Crystals of space group Cm: volume per atom and formation energy

This table holds calculated volume per atom and formation energy for 20 crystals of space group Cm. The calculations used PBE+D3(BJ) and were run in VASP. The atomic mass column is taken from the formula. It was not calculated.

```
crystal,volume per atom (Å³),formation energy (eV/atom),mean atomic mass (u)
Ta2Se3S,20.73,-0.90,105.1
Sb6Te4Se3S2,27.90,-0.21,102.8
Ga3Sb3Te5Se4,26.60,-0.22,101.9
TaMoSe4,20.24,-0.74,98.8
Ta2PdSe3S3,20.04,-0.81,89.0
ZnBe2CdTe4,26.14,-0.30,88.3
Zr2Sn2Se7S,24.89,-0.83,83.7
W3MoTeS7,18.37,-0.84,83.3
NbWSe2S2,19.27,-0.87,83.1
W2Mo2Se3S5,18.26,-0.84,79.7
Mo4TeSe4S3,19.35,-0.74,77.0
As4TeSe4O,22.76,-0.18,75.9
W2MoS6,17.31,-0.97,72.9
WSnS4,20.11,-0.42,71.8
VWS4,16.67,-0.96,60.5
VWMo2S8,17.02,-0.98,56.9
As4SeS5,20.89,-0.19,53.9
MgSnO2,17.00,-1.91,43.8
Al2InBN4,10.33,-0.49,29.5
GaB5PN5,11.96,-0.88,18.7
```

- The largest volume per atom is found for Sb6Te4Se3S2, with 27.90 Å³. The smallest is found for Al2InBN4, with 10.33 Å³.
- Where the mean atomic mass is higher, the volume per atom is mostly larger too.
- The tendency does not hold for W3MoTeS7 and As4SeS5. Here W3MoTeS7 has the higher mean atomic mass, 83.3 u against 53.9 u, but a smaller volume per atom, 18.37 Å³ against 20.89 Å³.
- Splitting the table, the 6 crystals that contain tellurium average 23.52 Å³ in volume per atom. The others average 18.19 Å³.